Computed values for crystals of space group P2_1/c: formation energy, volume per atom and minimum direct gap

The table below lists the calculated formation energy, volume per atom and minimum direct gap of 16 crystals of space group P2_1/c, obtained with r2SCAN in the unnamed plane-wave code.

| crystal | formation energy (eV/atom) | volume per atom (Å³) | minimum direct gap (eV) |
|---|---|---|---|
| HfO2 | -3.802 | 11.53 | 4.7 |
| HfTiO4 | -3.519 | 11.45 | 2.6 |
| TiO2 | -3.291 | 9.67 | 2.8 |
| ZrSiO4 | -3.135 | 10.05 | 3.3 |
| MgSiO3 | -3.069 | 10.38 | 5.6 |
| ScAl2InO6 | -2.874 | 10.90 | 2.8 |
| Ca2GeO4 | -2.765 | 14.25 | 4.7 |
| ZrGeO4 | -2.668 | 10.98 | 3.2 |
| Ca2SnO4 | -2.551 | 15.18 | 3.2 |
| Na2Be2O3 | -2.317 | 8.91 | 5.2 |
| WO3 | -2.314 | 13.49 | 2.1 |
| LiAgF4 | -1.854 | 12.89 | 2.0 |
| HfS2 | -1.732 | 20.22 | 1.5 |
| RhP2 | -0.742 | 15.11 | 0.8 |
| CoP2 | -0.530 | 12.93 | 0.6 |
| FeAsSe | -0.206 | 15.69 | 0.8 |

At one end of the range sits MgSiO3, with a minimum direct gap of 5.6 eV. At the other end is CoP2, with 0.6 eV. Looking down the table, the crystals with a higher formation energy mostly show a smaller minimum direct gap. Still, there are departures from the trend, such as Na2Be2O3 and HfTiO4. Here Na2Be2O3 has the higher formation energy, at -2.317 eV/atom against -3.519 eV/atom, while its minimum direct gap is larger, at 5.2 eV against 2.6 eV. The 11 crystals that contain oxygen have a mean minimum direct gap of 3.7 eV, compared with 1.1 eV for the rest. Na2Be2O3 and WO3 have nearly the same formation energy (-2.317 eV/atom and -2.314 eV/atom), yet their minimum direct gap values differ clearly, at 5.2 eV and 2.1 eV.